The table below lists the isotopically pure lattice thermal conductivity at 300 K and density of 19 crystals that contain beryllium, all calculated with PET-OMAD-S in UPET.

| crystal | lattice thermal conductivity at 300 K, single isotopes (W/(m K)) | density (g/cm³) |
|---|---|---|
| KBe2BO3F2 (R32) | 2.7 | 2.38 |
| BeS (zinc blende) | 226.1 | 2.41 |
| Be2C (antifluorite) | 107.4 | 2.48 |
| CaBe2P2 (P-3m1) | 24.8 | 2.55 |
| CaBe2N2 (I4/mcm) | 13.6 | 2.78 |
| BeO (wurtzite) | 353.6 | 3.02 |
| MgBeCdS3 (P3m1) | 6.7 | 3.30 |
| ZnBeS2 (P3m1) | 34.8 | 3.45 |
| MgBeSe2 (P-4m2) | 26.0 | 3.75 |
| SrBe2N2 (I4/mcm) | 14.6 | 3.81 |
| MgBe3Se4 (P-43m) | 32.2 | 4.00 |
| BaBe2N2 (I4/mcm) | 9.2 | 4.60 |
| ZnBe3Se4 (P-43m) | 33.4 | 4.66 |
| Be4Te3S (P-43m) | 45.5 | 4.69 |
| Mg2BeCd2Te5 (R3m) | 3.6 | 4.87 |
| ZnBeSe2 (P-4m2) | 26.1 | 4.94 |
| Be4Te3Se (P-4m2) | 66.8 | 4.98 |
| BeTe (wurtzite) | 141.4 | 5.13 |
| BeCd2Se3 (P3m1) | 3.2 | 5.38 |

Of all the crystals listed, BeO has the highest isotopically pure lattice thermal conductivity at 300 K (353.6 W/(m K)) and KBe2BO3F2 the lowest isotopically pure lattice thermal conductivity at 300 K (2.7 W/(m K)). In this table, density and isotopically pure lattice thermal conductivity at 300 K show no clear relation. A close match in density does not guarantee one in isotopically pure lattice thermal conductivity at 300 K. KBe2BO3F2 (2.38 g/cm³) and BeS (2.41 g/cm³) show this, with isotopically pure lattice thermal conductivities at 300 K of 2.7 W/(m K) and 226.1 W/(m K). No simple trend in isotopically pure lattice thermal conductivity at 300 K appears down the group: CaBe2N2 13.6 W/(m K), SrBe2N2 14.6 W/(m K), BaBe2N2 9.2 W/(m K).